The following table holds calculated minimum optical phonon frequency, volume per atom and maximum zone-centre phonon frequency without LO shift for 15 crystals that contain titanium. We run all calculations with rev-vdW-DF2 in CP2K 2026.2.

```
crystal       structure  min. optical phonon at Γ (cm⁻¹)  volume per atom (Å³)  max. phonon at Γ, no LO shift (cm⁻¹)
Hf3TiTe8           R-3m                            26.52                 30.94                                   210
TiSnSe4            C2/m                            40.04                 24.72                                   260
TiPtSe2S2          P2/m                          −195.51                 20.75                                   318
Ti2SnS6           P-3m1                            29.78                 20.34                                   369
TiNiSn     half-Heusler                           215.89                 17.61                                   242
Ti2Si              R-3m                           238.74                 17.32                                   407
TiCoSb     half-Heusler                           229.89                 17.11                                   253
TiW              P2_1/m                           128.40                 16.03                                   257
Ti2AlMo         Heusler                           164.19                 15.85                                   333
TiPd3        Cu3Au type                           136.88                 14.89                                   218
HfTiC2              R3m                           121.32                 14.47                                   684
TiO2           I4_1/amd                           124.86                 11.55                                   618
TiNbCN           P4/mmm                           236.19                 10.46                                   596
TiAlC2           P4/mmm                           202.77                 10.00                                   602
TiB2             P6/mmm                           517.06                  8.50                                   877
```

- Most crystals that have a larger volume per atom show a lower maximum zone-centre phonon frequency without LO shift.
- The tendency does not hold for Ti2SnS6 and TiPd3. With 20.34 Å³ against 14.89 Å³, Ti2SnS6 has the larger volume per atom, yet its maximum zone-centre phonon frequency without LO shift (369 cm⁻¹) is higher than that of TiPd3 (218 cm⁻¹).
- A further case is TiSnSe4, which has a larger volume per atom than TiNiSn (24.72 Å³ and 17.61 Å³) but a maximum zone-centre phonon frequency without LO shift that is higher than the one for TiNiSn (260 cm⁻¹ versus 242 cm⁻¹).
- The table places Hf3TiTe8 at one end of the volume per atom range, with 30.94 Å³, and TiB2 at the other, with 8.50 Å³.

The table reports imaginary phonon frequencies with a minus sign, so a negative entry tells us that this form of the structure is not stable.